# Calculated distance to the site's neighbours, change in volume per atom and maximum gap near the Fermi level of point defects in crystals that contain bromine

For this exercise we computed the distance to the site's neighbours, change in volume per atom and maximum gap near the Fermi level of 6 point defects in crystals that contain bromine with LDA, using VASP 6.6.1, and collected the results in the following table.

\begin{tabular}{lrrrrr}
\hline
crystal & crystal structure & defect & mean distance to neighbours (Å) & change in volume (\%) & max. gap near the Fermi level (eV) \\
\hline
Cs4BrCl3 & Pmmm & Te-doped, cell of 32 atoms & 3.6324 & 1.64 & 2.98 \\
RbBr & P4/mmm & 25\% Se, +1\% biaxial strain in the (001) plane & 3.4480 & -0.62 & 3.02 \\
RbKIBr & R3m & Se-doped, cell of 28 atoms & 3.3299 & 0.14 & 3.14 \\
K2BrCl & R-3m & 25\% Se & 3.1637 & 2.44 & 3.41 \\
Li5Br2Cl3 & R-3m & I-doped, cell of 40 atoms & 2.7338 & 1.87 & 4.45 \\
Na4Br2O & I4/mmm & P-doped, cell of 35 atoms & 2.5697 & 8.06 & 1.28 \\
\hline
\end{tabular}

The distance to the site's neighbours ranges from 2.5697 Å for P-doped Na4Br2O up to 3.6324 Å for Te-doped Cs4BrCl3. As a rule, though not without exceptions, the crystals whose change in volume per atom is larger are those whose distance to the site's neighbours is smaller. You can see an exception in Te-doped Cs4BrCl3 and RbBr with 25% Se: Te-doped Cs4BrCl3 has the larger change in volume per atom of the two, 1.64 % compared with −0.62 %, and still its distance to the site's neighbours (3.6324 Å) is larger than that of RbBr with 25% Se (3.4480 Å).